A look at band gaps across crystals of space group P1 that contain tin

We calculated band gaps for 17 crystals of space group P1 that contain tin with HSE06@PBE, using GPAW, and put the results in the table below. Before any of this, the crystal structures were relaxed using PBEsol. The mean atomic mass follows directly from the chemical formula, so no calculation was needed for it.

```
crystal         mean atomic mass (u)  band gap (eV)
Mg4HfSi2SnN8                      35           3.93
Mg4SiGe2SnO12                     29           2.37
Ge2SnPbBi4Te10                   144           0.37
Si22GeSn                          34           1.07
Mg4ZrSi2SnN8                      30           3.86
Si2GeSnO8                         31           5.04
Si2SnS3O3                         35           3.10
Si3Ge5SnPb                        77           0.72
Mg4Si2GeSnO12                     27           4.67
Ge2SnTe2Se                       100           0.51
Zn4Si2GeSnN8                      39           3.30
SiGeSnO6                          35           4.81
Si8GeSn                           42           1.08
Ba3SrSn4O8                        69           2.26
Si4GeSnN8                         30           4.25
Si2SnS5O                          39           2.72
KBa2Na3Sn2O8                      47           3.15
```

Crystals with a higher mean atomic mass mostly have a smaller band gap. It doesn't hold for Mg4HfSi2SnN8 compared with Mg4SiGe2SnO12. Its mean atomic mass is higher (35 u against 29 u), yet its band gap, at 3.93 eV, is larger than that of Mg4SiGe2SnO12, at 2.37 eV. Likewise, for KBa2Na3Sn2O8 and Si22GeSn the mean atomic mass is higher for KBa2Na3Sn2O8 (47 u vs. 34 u), while the band gap of KBa2Na3Sn2O8 is larger, 3.15 eV against 1.07 eV. Keep in mind that some of these crystals exist only on paper, and calculations of this kind can't say whether every one of them can be made.